### Results for crystals of space group P-4m2: density, elastic constant C44 and elastic constant C12

For 10 crystals of space group P-4m2, the density, elastic constant C44 and elastic constant C12 come from calculations with PET-MAD-S 1.6 in UPET. The table collects them.

```
crystal     density (g/cm³)  C44 (GPa)  C12 (GPa)
CdPbAs2                 6.5      27.08       29.8
In2SbN                  6.4      25.09       63.9
GaCuSe2                 5.5      39.94       31.9
TiSnC2                  5.4      70.24       64.6
Sr2CdSe2F2              5.1      31.49       20.6
Al3InSb4                4.6      32.29       21.7
Al3GaSb4                4.5      34.94       21.0
GaBP2                   3.8     103.75       36.4
TiAlN2                  3.8     120.25       89.8
Si3C                    2.8     112.64       68.5
```

Of all crystals in the table, TiAlN2 has the highest elastic constant C44 and In2SbN the lowest. Crystals with a higher elastic constant C44 mostly have a lower density. GaCuSe2 and Sr2CdSe2F2 break the tendency. With 39.94 GPa, GaCuSe2 has a higher elastic constant C44 than Sr2CdSe2F2, which has 31.49 GPa. Yet the density of GaCuSe2, 5.5 g/cm³, is higher than that of Sr2CdSe2F2, 5.1 g/cm³. Of the crystals in the table, 3 contain antimony. They average 30.77 GPa in elastic constant C44. The remaining crystals average 72.20 GPa.